### A table of band gaps for crystals of two elements

The table below collects the band gaps for 8 crystals of two elements, computed with HSE06 in VASP 6.6.1. One thing to keep in mind is that the structures were relaxed beforehand with a different method, PBEsol. Unlike the other columns, the mean atomic mass follows from the formula alone.

| crystal | band gap (eV) | mean atomic mass (u) |
|---|---|---|
| CaGe2 (P6_3mc) | 0.000 | 61.78 |
| SrO (rock salt) | 4.762 | 51.81 |
| LaSb (rock salt) | 0.000 | 130.34 |
| CaO (rock salt) | 5.318 | 28.04 |
| Al2O3 (R-3) | 7.765 | 20.39 |
| Na2Pt (P6_3/mmc) | 0.000 | 80.35 |
| MgO (rock salt) | 6.418 | 20.15 |
| MoSi2 (P6_222) | 0.563 | 50.71 |

Here is a group trend. Moving one element down its column of the periodic table, the band gap drops each time: MgO 6.418 eV, CaO 5.318 eV, SrO 4.762 eV. Broadly, crystals with a larger band gap have a lower mean atomic mass, though not every pair follows this. One exception is SrO against MoSi2: SrO has the larger band gap (4.762 eV against 0.563 eV), yet its mean atomic mass is higher, 51.81 u against 50.71 u. Averaging the band gap over the 4 crystals that contain oxygen gives 6.066 eV. Over the others it gives 0.141 eV.